# Results for films with (100) faces that contain oxygen: net spin moment per atom and mean nearest-neighbour distance

The table below lists the net spin moment per atom and mean nearest-neighbour distance of 9 films with (100) faces that contain oxygen, all of which I calculated with PBEsol in Quantum ESPRESSO 7.5.

| crystal | crystal structure | film | net moment per atom (μB) | mean nearest-neighbour distance (Å) |
|---|---|---|---|---|
| YMnO3(100) | Pnma | 8.4 Å | 0.80 | 1.96 |
| YCrO3(100) | Pnma | 8.3 Å | 0.60 | 1.98 |
| TaCrO4(100) | Cmmm | 12.9 Å | 0.48 | 1.91 |
| MoO2(100) | rutile | 4.6 Å | 0.38 | 1.89 |
| VO2(100) | – | 11 Å, O at the surface | 0.33 | 1.84 |
| NaNiO2(100) | C2/m | 5.0 Å | 0.25 | 1.92 |
| HfVO4(100) | P-42_1m | 7.0 Å | 0.17 | 1.87 |
| TiVO4(100) | P-42_1m | 9.1 Å | 0.17 | 1.82 |
| VGeO4(100) | Cmmm | 6.3 Å | 0.17 | 1.81 |

I split the table into the 4 crystals that contain vanadium and the rest. The first group has a mean net spin moment per atom of 0.21 μB, the second one of 0.50 μB. There is a rough trend in the table. The crystals with a larger mean nearest-neighbour distance usually also have a larger net spin moment per atom. An example that breaks the pattern is NaNiO2(100) compared with MoO2(100). Its mean nearest-neighbour distance (1.92 Å) is larger than that of MoO2(100) (1.89 Å), and still its net spin moment per atom (0.25 μB) is smaller than the 0.38 μB of MoO2(100).